## A table of density, volume per atom and minimum direct gap for crystals that contain mercury

We report the density, volume per atom and minimum direct gap of 8 crystals that contain mercury, calculated at the PBEsol level with VASP 6.6.1. Unlike the other columns, the mean atomic mass follows from the composition.

```
crystal             density (g/cm³)  volume per atom (Å³)  minimum direct gap (eV)  mean atomic mass (u)
Cd3HgS4 (P-43m)                5.54                  25.0                     0.58                 83.26
Zn2BeHgTe4 (Pm)                6.33                  27.9                     0.82                106.35
Cd5HgSe6 (Cm)                  6.03                  28.4                     0.23                103.04
Li2HgSiTeSe3 (Cm)              5.05                  25.0                     1.03                 75.88
Hg3AsSe4I (P6_3mc)             7.23                  28.6                     1.19                124.39
HgPb3SeS3 (Pm)                 6.77                  30.6                     1.15                124.67
NaLiHgTe2 (P-4m2)              5.35                  30.1                     0.33                 97.14
Mg2Hg2TeSe3 (Pm)               5.83                  29.0                     0.16                101.79
```

In this set, the density spans 5.05 g/cm³ (Li2HgSiTeSe3) to 7.23 g/cm³ (Hg3AsSe4I). Crystals with a higher density tend to have a higher mean atomic mass as well.

An exception appears for Cd3HgS4 and NaLiHgTe2, where Cd3HgS4 has the higher density (5.54 g/cm³ against 5.35 g/cm³) but a lower mean atomic mass (83.26 u against 97.14 u). The lower density of NaLiHgTe2 compared with Cd3HgS4 follows from its volume per atom of 30.1 Å³ against 25.0 Å³, which outweighs its heavier atoms. For the 4 crystals that contain tellurium, the density averages 5.64 g/cm³. The other crystals average 6.39 g/cm³.